This table gives the formation energy and band gap for 11 crystals of space group P4/mcc. The values come from calculations with PBEsol, done in VASP 6.6.1. The mean atomic mass in the table was not calculated. It is taken from the formula.

| crystal | formation energy (eV/atom) | band gap (eV) | mean atomic mass (u) |
|---|---|---|---|
| TaTe4 | -0.263 | 0.0 | 138 |
| TaSe4 | -0.543 | 0.0 | 99 |
| TaS4 | -0.654 | 0.0 | 62 |
| Sr2ZrHfO6 | -3.455 | 3.8 | 54 |
| Sr2TaGaO6 | -2.857 | 3.2 | 52 |
| TaO4 | -1.230 | 0.0 | 49 |
| Ti4NiP | -0.666 | 0.0 | 47 |
| La2ScAlO6 | -3.502 | 3.3 | 45 |
| Sr2TiSnO6 | -2.802 | 2.7 | 44 |
| Mn4BC | -0.228 | 0.0 | 40 |
| Mg2ZrTiO6 | -2.820 | 2.5 | 28 |

The formation energy ranges from -3.502 eV/atom for La2ScAlO6 to -0.228 eV/atom for Mn4BC. The band gap and the formation energy tend to move in opposite directions. Where the band gap is larger, the formation energy is mostly lower. The tendency fails for Sr2ZrHfO6 and La2ScAlO6. Of the two, Sr2ZrHfO6 has the larger band gap, with 3.8 eV against 3.3 eV. But the formation energy of Sr2ZrHfO6 is higher: -3.455 eV/atom against -3.502 eV/atom. The formation energy averages -2.778 eV/atom over the 6 crystals that contain oxygen. Over the rest it averages -0.471 eV/atom.